# Crystals that contain oxygen: calculated Debye temperature, volume per atom and shear modulus

Here are the Debye temperature, volume per atom and shear modulus I calculated for 7 crystals that contain oxygen, using rVV10 as implemented in VASP.

```
crystal,elastic Debye temperature (K),volume per atom (Å³),shear modulus (GPa)
SnO2 (I4_1/amd),384.81,14.36,45.3
HfO2 (I4_1/amd),336.92,14.32,48.2
PbZrO3 (cubic perovskite),430.47,14.78,78.8
SnPbO3 (cubic perovskite),418.24,14.14,81.8
HfPbO3 (cubic perovskite),404.72,14.44,88.1
BaTiO3 (cubic perovskite),598.20,13.15,107.8
BaSiO3 (cubic perovskite),634.52,11.37,116.7
```

The highest shear modulus belongs to BaSiO3 and the lowest shear modulus belongs to SnO2, with values of 116.7 GPa and 45.3 GPa. The Debye temperature and the shear modulus broadly go together here, so that a higher Debye temperature usually comes with a higher shear modulus. Not every pair fits, though. PbZrO3 has a Debye temperature of 430.47 K and HfPbO3 one of 404.72 K, so PbZrO3 is the one with the higher Debye temperature, and still its shear modulus of 78.8 GPa is lower than the 88.1 GPa of HfPbO3.